Exercise: longitudinal speed of sound and elastic constant C44 for a set of crystals of two elements

The longitudinal speed of sound and elastic constant C44 of 14 crystals of two elements appear in the table that follows. They come from calculations with PET-OMat-S, carried out in UPET.

```
crystal	structure	longitudinal speed of sound (km/s)	C44 (GPa)
Ge4Sn	I-4m2	4.3	43
Al2Se3	R-3c	5.2	32
LaAg2	P6/mmm	2.9	16
CoRh	WC type	5.2	90
HfCo3	R-3m	4.4	45
TaAl3	I4/mmm	6.0	94
AlFe	CsCl type	6.8	131
Ag2O	CdI2 type	3.9	42
HgTe	wurtzite	2.6	11
MoN	NiAs type	7.4	133
Co3Cu	P-3m1	5.4	62
BeTe	zinc blende	4.7	49
NiPd	P-3m1	4.9	40
Co3Pd	R-3m	5.6	74
```

Crystals with a higher elastic constant C44 tend, on the whole, to have a higher longitudinal speed of sound as well. Compare HfCo3 with Al2Se3. The elastic constant C44 of HfCo3 is higher (45 GPa against 32 GPa), while its longitudinal speed of sound is lower (4.4 km/s against 5.2 km/s). Comparing Ge4Sn with NiPd gives another exception. Although Ge4Sn has the higher elastic constant C44, at 43 GPa against 40 GPa, its longitudinal speed of sound of 4.3 km/s is lower than the 4.9 km/s found for NiPd. The highest elastic constant C44 in the table belongs to MoN, at 133 GPa, and the lowest to HgTe, at 11 GPa.